## Crystals that contain oxygen, computed band gaps

This table holds calculated band gaps for 15 crystals that contain oxygen. The calculations used r2SCAN as implemented in VASP 6.6.1. The structures used here were first relaxed with PBE. The mean atomic mass is not a calculated result. It follows from the formula.

```
crystal	structure	band gap (eV)	mean atomic mass (u)
MgCO3	R-3c	5.664	16.86
Na2TaBiO6	P4/mmm	0.000	53.19
Sc2CoRuO6	C2/m	0.000	34.59
MnO	rock salt	0.000	35.47
VPbSO2	P4/mmm	0.000	64.44
Hf3GeO8	C2	5.072	61.34
TiNbO4	Cmmm	0.000	34.13
SrZrAl2O6	P4/mmm	2.084	32.88
TiSiO4	R-3m	3.672	23.32
LuScAl2O6	P-3m1	4.609	36.99
ZrSi3O8	P3m1	5.041	25.29
ZrHfO4	Pban	4.814	55.62
TaNbAg2O6	C2	1.812	58.56
CdCuO2	R3m	0.000	51.99
BaAl2SnO6	P4/mmm	0.000	40.60
```

The mean atomic mass and the band gap show no consistent connection here. The 3 crystals that contain zirconium have a mean band gap of 3.980 eV, the others one of 1.736 eV.